Computed outward shift of the neighbours and defect formation energy for a set of point defects in crystals that contain nickel

The table below collects the calculated outward shift of the neighbours and defect formation energy of 13 point defects in crystals that contain nickel, obtained with MACE-MPA-0 in MACE 0.3.16.

```
crystal,crystal structure,defect,mean outward shift of neighbours (Å),defect formation energy (eV)
NiPd,C2/m,"Pd vacancy (next to 10 Ni and 2 Pd), cell of 23 atoms",-0.050,1.631
Co3NiSi8,Cmmm,"Co vacancy (site 1 of 2), cell of 23 atoms",-0.044,2.977
Mn2Ni3Pt3,P4mm,"Ni-on-Pt antisite (next to 4 Mn, 4 Ni and 4 Pt), cell of 32 atoms",-0.039,0.551
Fe2Co2NiPt,P4mm,"Ni vacancy, cell of 23 atoms",-0.038,1.029
NiSbS,P2_13,"S vacancy, cell of 23 atoms",-0.037,2.040
TiNiSi4,R-3m,"Ni-on-Si antisite (10-fold site), cell of 24 atoms",-0.035,-0.217
AlNiCu,P3m1,"Ni-on-Al antisite, cell of 27 atoms",-0.034,-0.205
SrNi2Ge,P6_3/mmc,"Ni-on-Ge antisite, cell of 32 atoms",-0.028,1.510
ZrHf2Ni4Sb4,I-42m,"Sb-on-Hf antisite, cell of 33 atoms",-0.022,2.933
ZrZn3Ni2,P6/mmm,"Zr vacancy, cell of 35 atoms",0.013,3.509
CaNi2P2,I4/mmm,"Ni vacancy, cell of 24 atoms",0.020,0.877
YAlNi,P-62m,"Al-on-Ni antisite (9-fold site), cell of 27 atoms",0.069,0.498
CoNi2Si6,P-3m1,"Co-on-Si antisite (next to 4 Ni), cell of 36 atoms",0.128,-0.078
```

The defect formation energy ranges from -0.217 eV for the Ni-on-Si antisite in TiNiSi4 to 3.509 eV for the Zr vacancy in ZrZn3Ni2. In this table the defect formation energy and the outward shift of the neighbours show no clear relation.